PBEsol calculations in VASP 6.6.1 gave the minimum optical phonon frequency, mean nearest-neighbour distance, maximum zone-centre phonon frequency without LO shift and density listed here for 8 crystals that contain silicon.

| crystal | structure | min. optical phonon at Γ (cm⁻¹) | mean nearest-neighbour distance (Å) | max. phonon at Γ, no LO shift (cm⁻¹) | density (g/cm³) |
|---|---|---|---|---|---|
| SiCO4 | Cmmm | -648.6 | 1.63 | 990.36 | 3.879 |
| Si5PbN8 | R-3m | 122.6 | 1.86 | 874.89 | 5.795 |
| SiTeO4 | Cmmm | 91.9 | 1.87 | 752.99 | 5.551 |
| NbSi3C4 | R3m | 40.1 | 1.92 | 819.63 | 4.155 |
| VCoSi | half-Heusler | 308.7 | 2.32 | 373.29 | 5.939 |
| Si7Ge | R3m | 77.1 | 2.36 | 500.31 | 2.745 |
| SiGe | Fmmm | 100.4 | 2.39 | 481.19 | 3.711 |
| YRu2Si2 | I4/mmm | 142.3 | 2.52 | 402.82 | 7.090 |

Of all entries, YRu2Si2 has the highest density (7.090 g/cm³) and Si7Ge the lowest density (2.745 g/cm³). Where the minimum optical phonon frequency is higher, the density is usually higher too.

One exception is Si7Ge compared with SiCO4: a higher minimum optical phonon frequency (77.1 cm⁻¹ against -648.6 cm⁻¹), but a lower density (2.745 g/cm³ against 3.879 g/cm³). SiGe and NbSi3C4 are another exception: SiGe has the higher minimum optical phonon frequency (100.4 cm⁻¹ against 40.1 cm⁻¹), but its density is lower (3.711 g/cm³ against 4.155 g/cm³).

In this table a negative frequency denotes an imaginary mode. Its presence means the structure is unstable as given.